# A table of band gap, surface energy, ionisation energy and electron affinity for films that contain oxygen

The table below collects the band gap, surface energy, ionisation energy and electron affinity for 10 films that contain oxygen, computed with LDA in VASP.

| crystal | crystal structure | film | band gap (eV) | surface energy (J/m²) | ionisation energy (eV) | electron affinity (eV) |
|---|---|---|---|---|---|---|
| Al2O3(0001) | R-3c | 12.9 Å | 4.8 | 2.08 | 6.703 | 1.877 |
| Na4Br2O(001) | I4/mmm | 7.3 Å | 2.2 | 0.22 | 4.538 | 2.336 |
| LaYSc2O6(010) | Cm | 3.4 Å | 2.8 | 1.26 | 5.439 | 2.594 |
| YTaO4(010) | P2/c | 5.4 Å | 4.7 | 0.91 | 7.957 | 3.262 |
| Gd2O3(0001) | P-3m1 | 5.8 Å | 2.7 | 1.05 | 6.066 | 3.347 |
| ZrHfO4(010) | Pc | 15.0 Å | 3.5 | 2.16 | 7.401 | 3.892 |
| ScInCdO4(11-20) | R3m | 5.1 Å | 1.4 | 1.30 | 5.670 | 4.239 |
| Mg2ZnCdO4(11-20) | P3m1 | 8.2 Å | 1.6 | 1.24 | 5.896 | 4.283 |
| AlGaO3(11-20) | R3c | 7.3 Å | 2.3 | 2.05 | 7.344 | 5.001 |
| Ga2O3(001) | C2/m | 11.2 Å | 1.3 | 1.46 | 7.081 | 5.809 |

Of all the crystals here, Ga2O3(001) gives the largest electron affinity, 5.809 eV, and Al2O3(0001) the smallest electron affinity, 1.877 eV. Most of the time, the crystal with the larger electron affinity is the one with the smaller band gap. One exception is ZrHfO4(010) against Na4Br2O(001): ZrHfO4(010) has the larger electron affinity (3.892 eV against 2.336 eV), yet its band gap is larger, 3.5 eV against 2.2 eV. A further pair goes against the trend. Comparing AlGaO3(11-20) with ScInCdO4(11-20), the electron affinity is 5.001 eV against 4.239 eV, so AlGaO3(11-20) has the larger electron affinity, while its band gap comes out larger: 2.3 eV against 1.4 eV.